## Computed mean nearest-neighbour distance and lattice parameter c for crystals of space group Pca2_1

Here we summarize r2SCAN calculations in the unnamed code of the mean nearest-neighbour distance and lattice parameter c for 9 crystals of space group Pca2_1. Unlike the other columns, the mean atomic mass is taken from the formula rather than calculated.

| crystal | mean nearest-neighbour distance (Å) | c (Å) | mean atomic mass (u) |
|---|---|---|---|
| HfSe2 | 2.64 | 6.47 | 112 |
| ZrS2 | 2.54 | 6.18 | 52 |
| HfS2 | 2.53 | 6.15 | 81 |
| NiAsP | 2.28 | 5.60 | 55 |
| ZrO2 | 2.07 | 5.10 | 41 |
| HfO2 | 2.06 | 5.06 | 70 |
| ZnSnN2 | 2.03 | 5.49 | 53 |
| ZnAlNO | 1.87 | 5.10 | 31 |
| LiSiNO | 1.71 | 4.75 | 16 |

Crystals with a larger lattice parameter c mostly have a larger mean nearest-neighbour distance as well, though the trend is not strict. The trend does not hold for ZnSnN2 and ZrO2. With 5.49 Å against 5.10 Å, ZnSnN2 has the larger lattice parameter c, and still its mean nearest-neighbour distance, at 2.03 Å, is smaller than that of ZrO2, at 2.07 Å.